The table below lists bulk modulus and volume per atom for 6 crystals of space group Fm-3m, calculated with optB88-vdW in CP2K.

```json
[
  {"crystal": "Ba2TiSnO6", "bulk modulus (GPa)": 147.20, "volume per atom (Å³)": 13.9},
  {"crystal": "Ta3Nb", "bulk modulus (GPa)": 189.79, "volume per atom (Å³)": 18.1},
  {"crystal": "Ca6BiSbN2", "bulk modulus (GPa)": 58.04, "volume per atom (Å³)": 23.3},
  {"crystal": "Cs2PtI6", "bulk modulus (GPa)": 13.98, "volume per atom (Å³)": 42.2},
  {"crystal": "Cs2HfI6", "bulk modulus (GPa)": 13.45, "volume per atom (Å³)": 44.4},
  {"crystal": "Cs2SnI6", "bulk modulus (GPa)": 13.56, "volume per atom (Å³)": 45.4}
]
```

In most pairs of crystals, the one with the larger volume per atom has the lower bulk modulus. Ta3Nb and Ba2TiSnO6 do not fit this pattern. Volume per atom is larger for Ta3Nb (18.1 Å³ against 13.9 Å³), while its bulk modulus is higher (189.79 GPa against 147.20 GPa). Mean volume per atom is 44.0 Å³ for the 3 crystals that contain iodine and 18.4 Å³ for the rest.